# Calculated distance to the site's neighbours and change in volume per atom of point defects in crystals that contain germanium

The table below gives the distance to the site's neighbours and change in volume per atom of 13 point defects in crystals that contain germanium, all calculated with GFN1-xTB in tblite.

```
crystal	crystal structure	defect	mean distance to neighbours (Å)	change in volume (%)
Si7GeSn2	Cm	3.57% B	2.19	-2.668
Si3Ge3Sn2	Cm	25% Ga	2.49	-2.437
SiGe6Sn5	P3m1	16.7% As	2.48	-1.200
Ge4Sn	C2/m	6.25% P	2.51	-0.950
Si4Ge5Sn3	P3m1	11.1% Al	2.48	-0.773
Si5Ge6Sn	C2	Ga-doped, cell of 48 atoms	2.55	-0.179
Si2GeSn	P-4m2	Ga-doped, +2% biaxial strain in the (001) plane, cell of 32 atoms	2.48	-0.058
Ge7Sn	Amm2	7.14% As	2.59	-0.009
Ge11Sn5	P3m1	6.67% Bi	2.68	0.370
Si3GeSn	Cm	Bi-doped, cell of 30 atoms	2.67	0.504
SiGe2Sn	P3m1	12.5% Bi	2.68	0.685
SiGe5	R3	Ga-doped, cell of 24 atoms	2.55	0.943
Si3Ge5Sn3C	P3m1	Sb-doped, cell of 36 atoms	2.67	0.996
```

Of all the crystals here, Sb-doped Si3Ge5Sn3C has the largest change in volume per atom (0.996 %) and Si7GeSn2 with 3.57% B the smallest (−2.668 %). If you compare two crystals, the one with the larger change in volume per atom usually has the larger distance to the site's neighbours as well. Ga-doped Si2GeSn goes against this: its change in volume per atom is larger than that of Ge4Sn with 6.25% P (−0.058 % against −0.950 %), yet its distance to the site's neighbours is smaller (2.48 Å against 2.51 Å). There's a further case with Ga-doped SiGe5 and Ge11Sn5 with 6.67% Bi. Of the two, Ga-doped SiGe5 has the larger change in volume per atom, 0.943 % compared with 0.370 %, but its distance to the site's neighbours of 2.55 Å is smaller than the 2.68 Å of Ge11Sn5 with 6.67% Bi.